Sulfur vacancies, outward shift of the neighbours and maximum shift of a host atom

Calculated with PBE in VASP 6.6.1, the outward shift of the neighbours and maximum shift of a host atom of 12 sulfur vacancies are listed here.

```
crystal	crystal structure	defect	mean outward shift of neighbours (Å)	max. shift of a host atom (Å)
Zn3SeS2	Cm	S vacancy (site 1 of 2), +1.2% biaxial strain in the (11-20) plane, cell of 23 atoms	-0.160	0.7
Mg4TeSeS2	Cmmm	S vacancy, cell of 31 atoms	0.123	0.2
ZnS	wurtzite	S vacancy, cell of 35 atoms	-0.202	0.6
Pb4TeSeS2	P2/m	S vacancy (site 2 of 2), cell of 31 atoms	-0.011	0.0
AlAgS2	I-42d	S vacancy, cell of 31 atoms	-0.127	1.2
MgCdSeS	R3m	S vacancy, cell of 27 atoms	-0.281	0.5
Zn3Cd2SeS4	R3m	S vacancy (next to 1 Cd and 3 Zn), cell of 29 atoms	0.010	0.8
MgMnS2	Cm	S vacancy (next to 3 Mg and 2 Mn), cell of 31 atoms	-0.129	0.5
Zn2CdS3	P3m1	S vacancy (next to 3 Cd and 1 Zn), cell of 23 atoms	-0.242	0.5
MgZn2Cd3S6	P3m1	S vacancy (site 1 of 6), cell of 35 atoms	0.030	0.8
MgHgS2	R3m	S vacancy (next to 1 Hg and 3 Mg), cell of 27 atoms	-0.128	1.4
RbLaS2	R-3m	S vacancy, −2% biaxial strain in the (0001) plane, cell of 27 atoms	0.099	0.1
```

The S vacancy in Mg4TeSeS2 has the largest outward shift of the neighbours in the table, 0.123 Å. The smallest belongs to the S vacancy in MgCdSeS, with -0.281 Å. The table shows no clear tendency connecting outward shift of the neighbours with maximum shift of a host atom. For the S vacancy in MgMnS2 and the S vacancy in MgHgS2 the outward shifts of the neighbours are nearly equal, -0.129 Å and -0.128 Å, while the maximum shifts of a host atom differ clearly, 0.5 Å and 1.4 Å.